**Volume per atom and density computed for crystals that contain mercury**

For 11 crystals that contain mercury we compute the volume per atom and density with PBE, using ABINIT 10.8.3, and collect the results in the table below. The formula of each crystal fixes its mean atomic mass, so this column is not a computed result.

| crystal | structure | mean atomic mass (u) | volume per atom (Å³) | density (g/cm³) |
|---|---|---|---|---|
| Mg3HgO4 | Cmmm | 42 | 11.1 | 6.3 |
| HgHF | half-Heusler | 74 | 13.9 | 8.8 |
| Ag5HgSbO6 | P-31c | 74 | 15.1 | 8.1 |
| HgF2 | fluorite | 80 | 14.9 | 8.9 |
| HgSiSbN | P3m1 | 91 | 22.2 | 6.8 |
| Zn3HgTe4 | P-43m | 113 | 31.2 | 6.0 |
| AlInHg | half-Heusler | 114 | 25.2 | 7.5 |
| HgS | zinc blende | 116 | 27.0 | 7.2 |
| HgCdSe2 | P-4m2 | 118 | 30.3 | 6.5 |
| HgCdTe2 | P3m1 | 142 | 36.6 | 6.4 |
| CdHg4Te5 | I-4m2 | 155 | 36.7 | 7.0 |

Crystals with a larger volume per atom mostly have a higher mean atomic mass as well. One exception concerns Zn3HgTe4 and HgS: Zn3HgTe4 has the larger volume per atom, 31.2 Å³ compared with 27.0 Å³, but its mean atomic mass, 113 u, is lower than the 116 u of HgS. A mean volume per atom of 34.8 Å³ characterizes the 3 crystals that contain tellurium, compared with 20.0 Å³ for the others.

PBE usually gives volumes slightly larger than measured, and so densities slightly too low.